We calculated the mean nearest-neighbour distance and work function of 14 films with (010) faces with PBEsol in VASP. The table collects the results.

```
crystal         crystal structure                     film  mean nearest-neighbour distance (Å)  work function (eV)
Ti2Nb3CN4(010)               Immm                    6.5 Å                               2.0892               3.120
TiTaGe2(010)                 Amm2                    7.5 Å                               2.6216               3.788
Zr2GaBi(010)                 Amm2                    7.8 Å                               2.8101               3.921
SiGeSn2(010)                 Fmm2                   10.5 Å                               2.6180               4.291
CoNiSiGe(010)              Pmc2_1                   11.7 Å                               2.2649               4.353
MgAgN(010)                   Pnma                    5.4 Å                               2.1574               4.397
Ta2MoCN2(010)                Amm2                    4.5 Å                               1.9942               4.432
FeSb2(010)                   Pnnm                    9.7 Å                               2.5233               4.665
PdPtSi(010)                  Amm2                   14.9 Å                               2.4095               4.789
GeC3N4(010)                     –  11 Å, Ge at the surface                               1.4897               4.870
NiPtSi2(010)                    –  11 Å, Si at the surface                               2.3288               4.932
AgAuPt2(010)                 C2/m                    8.4 Å                               2.6932               5.028
Ni2Pd(010)                   Immm                    3.5 Å                               2.4153               5.055
CoB4(010)                    Pnnm                   10.6 Å                               1.7569               5.526
```

CoB4(010) has the largest work function in the table (5.526 eV), and Ti2Nb3CN4(010) has the smallest work function (3.120 eV). Across the table, the mean nearest-neighbour distance gives no clear indication of the work function.